Calculated surface energy, work function and band gap for films with (11-20) faces

For 13 films with (11-20) faces, PBEsol calculations in PySCF yield the surface energy, work function and band gap shown in the table.

```
crystal,crystal structure,film,surface energy (J/m²),work function (eV),band gap (eV)
Pt2Te2SeS(11-20),P3m1,7.8 Å,1.1,5.046,0.00
AlB2Sb2As(11-20),P3m1,5.7 Å,1.0,4.976,0.00
NbWMo(11-20),P3m1,9.0 Å,3.1,4.796,0.00
SiGe2Pb(11-20),R3m,6.3 Å,0.6,4.763,0.00
SiGePbC(11-20),P3m1,5.7 Å,0.9,4.714,0.00
SnGeSiC(11-20),R3m,5.6 Å,1.2,4.688,0.00
TaAs(11-20),WC type,8.4 Å,2.2,4.441,0.00
AlAg(11-20),R-3m,8.7 Å,1.0,4.413,0.00
AlAu2Sn(11-20),P-6m2,6.1 Å,0.8,4.385,0.00
PdBi(11-20),NiAs type,8.5 Å,0.8,4.375,0.00
Sn5Te4Se(11-20),R-3m,6.6 Å,0.5,4.352,0.00
Pb2TeSe(11-20),R-3m,6.7 Å,0.5,4.232,0.00
Bi(11-20),R-3m,13.6 Å,0.5,4.095,0.00
```

Crystals with a larger work function mostly have a higher surface energy as well. The trend fails for SiGe2Pb(11-20) against AlAg(11-20): SiGe2Pb(11-20) leads in work function (4.763 eV against 4.413 eV), but its surface energy is lower (0.6 J/m² against 1.0 J/m²). NbWMo(11-20) and SiGe2Pb(11-20) share almost the same work function (4.796 eV, 4.763 eV) and still differ clearly in surface energy (3.1 J/m², 0.6 J/m²).